# The band gaps of crystals that contain selenium

For this comparison I took 11 crystals that contain selenium and calculated their band gaps with revPBE+D3(BJ), using CP2K 2026.2. The atomic positions and cells had been relaxed with PBEsol before I ran these calculations. The mean atomic mass in the table follows from the formula alone, not from any calculation.

```
crystal            band gap (eV)  mean atomic mass (u)
RbBSe3 (P2_1/c)              1.5                 66.64
MgCd3Se2S2 (Amm2)            1.3                 72.95
Na3SbSe4 (I-43m)             0.9                 63.33
SrSeO3 (P2_1/m)              3.7                 42.92
GaAgSe2 (I-42d)              0.3                 83.88
GaCu2BSe4 (I-4)              1.0                 65.44
Sr2SeSO6 (P-1)               3.5                 38.23
Sr2SeSO6 (Pm)                3.8                 38.23
Mg2SeS (R-3m)                1.9                 39.91
Zn2SeS (R3m)                 1.6                 60.45
MgHg2SeS2 (I-4m2)            0.3                 94.76
```

Averaging the band gap gives 3.7 eV for the 3 crystals that contain oxygen and 1.1 eV for all the others. The mean atomic mass and the band gap largely move against each other: the higher the one, the smaller the other, as a rule. The tendency does not hold for RbBSe3 compared with Na3SbSe4. Although the mean atomic mass of RbBSe3 is higher (66.64 u against 63.33 u), its band gap, 1.5 eV, is larger than the 0.9 eV of Na3SbSe4. Band gaps calculated with revPBE+D3(BJ) are usually smaller than measured ones.